## Poisson's ratio and elastic constant C44 computed for crystals that contain antimony

For 14 crystals that contain antimony, Poisson's ratio and elastic constant C44 were computed at the PET-MAD-S 1.6 level with UPET 0.3.1, as listed below.

<table>
<tr><th>crystal</th><th>structure</th><th>Poisson's ratio</th><th>C44 (GPa)</th></tr>
<tr><td>GaInSb2</td><td>R-3m</td><td>0.31</td><td>40.9</td></tr>
<tr><td>Ga3In2Sb4P</td><td>R3m</td><td>0.27</td><td>23.6</td></tr>
<tr><td>MgZnGeSb2</td><td>P-6m2</td><td>0.40</td><td>2.8</td></tr>
<tr><td>In4SbAs2P</td><td>R3m</td><td>0.30</td><td>22.1</td></tr>
<tr><td>GaSb</td><td>rock salt</td><td>0.32</td><td>9.9</td></tr>
<tr><td>Mg4Sb2O9</td><td>P-3c1</td><td>0.25</td><td>89.3</td></tr>
<tr><td>Ga3In2SbAs4</td><td>R3m</td><td>0.27</td><td>28.0</td></tr>
<tr><td>In3AgSb2Te2</td><td>P-4m2</td><td>0.34</td><td>18.0</td></tr>
<tr><td>Ga2InSb2P</td><td>I-4m2</td><td>0.27</td><td>35.8</td></tr>
<tr><td>AlInSbAs</td><td>R3m</td><td>0.29</td><td>21.2</td></tr>
<tr><td>In2SbP</td><td>P4/mmm</td><td>0.27</td><td>26.6</td></tr>
<tr><td>B8Sb3As2P3</td><td>P3m1</td><td>0.18</td><td>89.6</td></tr>
<tr><td>Ga4GeSb2Se</td><td>I-42m</td><td>0.26</td><td>37.5</td></tr>
<tr><td>AlInSbAs</td><td>P3m1</td><td>0.30</td><td>19.4</td></tr>
</table>

The Poisson's ratio is highest for MgZnGeSb2 at 0.40 and lowest for B8Sb3As2P3 at 0.18. As a rule, the entries with higher elastic constants C44 show lower Poisson's ratios. GaInSb2 and Ga3In2Sb4P go against this: GaInSb2 has the higher elastic constant C44 (40.9 GPa against 23.6 GPa), yet its Poisson's ratio is higher, 0.31 against 0.27. For the remaining entries the mean Poisson's ratio is 0.30, against 0.26 for the 5 that contain phosphorus.